Calculated values of the ionisation energy and band gap are reported here for 7 films with (010) faces. All calculations were carried out in GPAW 26.7.0 at the HSE06@PBE level. Before the values were calculated, the structures were relaxed with PBE.

```
crystal          crystal structure                    film  ionisation energy (eV)  band gap (eV)
HfO2(010)                   Pca2_1                  15.2 Å                    8.25           5.28
BaAg2SnSe4(010)               I222                  11.6 Å                    5.97           1.90
Al2O3(010)                    Pnnm                  19.4 Å                    8.82           4.96
Zn3Te2S(010)                    Cm                  12.6 Å                    5.76           2.21
Al2GaAs2P(010)                   –  12 Å, P at the surface                    5.66           1.70
Ga2InN3(010)                  Imm2                  10.0 Å                    6.65           1.77
TlAgTe(010)                   Pnma                   7.4 Å                    5.12           1.49
```

The ionisation energy ranges from 5.12 eV for TlAgTe(010) to 8.82 eV for Al2O3(010). A tendency is seen for the band gap to rise with the ionisation energy: a higher ionisation energy mostly goes with a larger band gap. This tendency is not followed by Ga2InN3(010) and Zn3Te2S(010). Although Ga2InN3(010) has the higher ionisation energy (6.65 eV, compared with 5.76 eV for Zn3Te2S(010)), its band gap of 1.77 eV is smaller than the 2.21 eV of Zn3Te2S(010).